### Computed band gap and effective hole mass of selected crystals that contain silicon

The band gap and effective hole mass in this table were calculated for 9 crystals that contain silicon with PBEsol. The calculations were run in FLEUR. The calculations start from structures that had been relaxed beforehand with r2SCAN. The column for mean atomic mass needs no calculation, since it follows from the chemical formula.

| crystal | structure | band gap (eV) | mean atomic mass (u) | hole mass (mₑ) |
|---|---|---|---|---|
| Ti2SiGeO8 | Immm | 1.140 | 27.0 | 1.650 |
| Tl2SiF6 | Fm-3m | 4.782 | 61.2 | 1.111 |
| Al2Si2O7 | Fd-3m | 3.651 | 20.2 | 1.413 |
| Si2GeSnO8 | Cmmm | 2.585 | 31.3 | 1.310 |
| ZrSiC2 | R3m | 0.956 | 35.8 | 0.796 |
| Ca2SiGeO6 | Fm-3m | 2.168 | 27.7 | 0.879 |
| NbRhSi | half-Heusler | 0.449 | 74.6 | 0.395 |
| SiSn | zinc blende | 0.440 | 73.4 | 0.078 |
| TiSiC2 | P3m1 | 1.022 | 25.0 | 0.366 |

Of all entries, SiSn has the smallest effective hole mass at 0.078 mₑ, and Ti2SiGeO8 the largest at 1.650 mₑ. Crystals with a larger band gap mostly also have a larger effective hole mass. Not every pair follows the pattern. For Tl2SiF6 and Ti2SiGeO8, the band gaps are 4.782 eV and 1.140 eV, so Tl2SiF6 has the larger band gap, yet the effective hole masses are 1.111 mₑ and 1.650 mₑ, and the effective hole mass of Tl2SiF6 is the smaller one. Among the 4 crystals that contain oxygen, the effective hole mass averages 1.313 mₑ, while the others average 0.549 mₑ.